A table of surface energy and density of states near the Fermi level for films that contain rhodium

What the table holds is the surface energy and density of states near the Fermi level of 10 films that contain rhodium, and every value comes from a PBEsol calculation run in VASP.

```
crystal	crystal structure	film	surface energy (J/m²)	DOS within 0.2 eV of the Fermi level (states/eV per atom)
TiRh2W(110)	P4/mmm	7.9 Å	2.8	0.986
RhW(100)	Pmma	8.8 Å	2.8	0.855
PtRh(11-20)	R-3m	5.5 Å	2.6	2.005
Al6Co2RhRu3(100)	P2/m	6.2 Å	2.6	0.915
Pd2RhIr(010)	C2/m	6.8 Å	2.5	1.839
MnRh(110)	CsCl type	4.2 Å	2.2	1.292
Al5CoNi2Rh2(100)	C2/m	11.7 Å	2.0	0.465
LaRh2B2C(100)	I4/mmm	3.9 Å	2.0	0.413
RhO2(100)	rutile	4.5 Å	1.7	1.053
CeRh2P2(100)	P4/nmm	6.2 Å	1.5	1.421
```

Of all the crystals here, PtRh(11-20) gives the highest density of states near the Fermi level, 2.005 states/eV per atom, and LaRh2B2C(100) the lowest density of states near the Fermi level, 0.413 states/eV per atom. Knowing the surface energy of one of these crystals wouldn't let us guess its density of states near the Fermi level with any confidence.